## Calculated values for films with (110) faces: work function and maximum atomic spin moment

Here we turn to 13 films with (110) faces. Their work function and maximum atomic spin moment, as listed in the table, come from calculations with PBEsol performed in Quantum ESPRESSO. For the structures themselves, a prior relaxation with PBE was used.

```
crystal            crystal structure                     film  work function (eV)  max. spin moment of an atom (μB)
TiCo(110)                  CsCl type                   10.5 Å                4.18                             0.538
NiPdPt2(110)                    Pmmm                    8.9 Å                5.51                             0.941
AlFe(110)                          –   8 Å, Al at the surface                4.66                             2.140
AlFe2Sn(110)                       –   8 Å, Sn at the surface                4.28                             2.333
Fe3Ni5Ru2(110)                     –   9 Å, Ru at the surface                4.98                             2.792
FeNi(110)                          –   9 Å, Fe at the surface                4.67                             2.958
MnGa(110)                     P4/mmm                   13.4 Å                4.66                             3.247
LiMnNi(110)                        –   8 Å, Li at the surface                3.55                             3.498
MnNi(110)                     P4/mmm                   12.5 Å                4.67                             3.603
MnFeNi(110)                        –   8 Å, Fe at the surface                4.54                             3.671
MnNi2(110)                         –   8 Å, Ni at the surface                4.54                             3.732
MnPtSb(110)                        –  11 Å, Mn at the surface                4.63                             3.910
Mn3Pt5Re2Sb5(110)                  –  11 Å, Re at the surface                4.83                             3.997
```

Ordering the crystals by work function does not bring any clear order into their values of maximum atomic spin moment. Consider AlFe(110) and MnNi(110). Their work function is practically the same, 4.66 eV against 4.67 eV, but their maximum atomic spin moment is not, at 2.140 μB against 3.603 μB. The 3 crystals that contain platinum have a mean work function of 4.99 eV, compared with 4.47 eV for the rest. Within this set, NiPdPt2(110) shows the largest work function and LiMnNi(110) the smallest.